## Point defects in crystals that contain sodium, calculated density of states near the Fermi level and defect formation energy

The table below holds density of states near the Fermi level and defect formation energy for 6 point defects in crystals that contain sodium. All values were calculated with PBE using SIESTA.

| crystal | crystal structure | defect | DOS within 0.4 eV of the Fermi level (states/eV per atom) | defect formation energy (eV) |
|---|---|---|---|---|
| NaCuAs | P6_3/mmc | Na vacancy, cell of 23 atoms | 0.6 | 2.358 |
| Na2Re2AsP | P4mm | Re-on-Na antisite (next to 4 As, 4 Na, 1 P and 4 Re), +3% biaxial strain in the (001) plane, cell of 24 atoms | 0.6 | 2.877 |
| Na6HgSb | P-6m2 | O interstitial, cell of 25 atoms | 0.3 | -3.808 |
| Na6GeSe | P-6m2 | Na vacancy (9-fold site), cell of 23 atoms | 0.3 | 0.729 |
| NaLiSc2Te4 | P4/mmm | Te vacancy (next to 2 Li and 4 Sc), cell of 31 atoms | 0.2 | 2.769 |
| NaAlSi | Cmme | Si vacancy, −1% biaxial strain in the (110) plane, cell of 23 atoms | 0.2 | 1.150 |

The Re-on-Na antisite in Na2Re2AsP has the highest defect formation energy in the table, 2.877 eV. The O interstitial in Na6HgSb has the lowest, -3.808 eV. The table gives no clear link between density of states near the Fermi level and defect formation energy.

Defect energies: neutral defects, atoms exchanged with the pure elements.